## Calculated net spin moments per atom of crystals of space group P4/mmm

Calculated values of net spin moments per atom for 10 crystals of space group P4/mmm follow. Method: PBEsol. Program: FLEUR. The crystal structures were relaxed beforehand with PBE. The mean atomic mass is not a calculated result. It follows from the formula.

```
crystal     net moment per atom (μB)  mean atomic mass (u)
Ta4Co2WMo                        0.3                   140
MgMnNi4Sn2                       0.5                    69
Co6PbSb                          0.7                    85
Mn6GaPbC2                        0.9                    63
MnIn2Co                          1.0                    86
MnGa                             1.2                    62
FeCoNi2                          1.4                    58
FeAg                             1.4                    82
MnFeCo6                          1.6                    58
Mn2ZnNi                          1.9                    58
```

Ta4Co2WMo sits at the bottom in net spin moment per atom with 0.3 μB. Mn2ZnNi sits at the top with 1.9 μB. In most cases, the mean atomic mass is lower where the net spin moment per atom is larger. One case against the trend: for MnIn2Co the net spin moment per atom is 1.0 μB and the mean atomic mass is 86 u, for MgMnNi4Sn2 the net spin moment per atom is 0.5 μB and the mean atomic mass is 69 u. The larger net spin moment per atom here comes with the higher mean atomic mass. Mean net spin moment per atom: 1.5 μB for the 3 crystals that contain iron, 0.9 μB for the rest.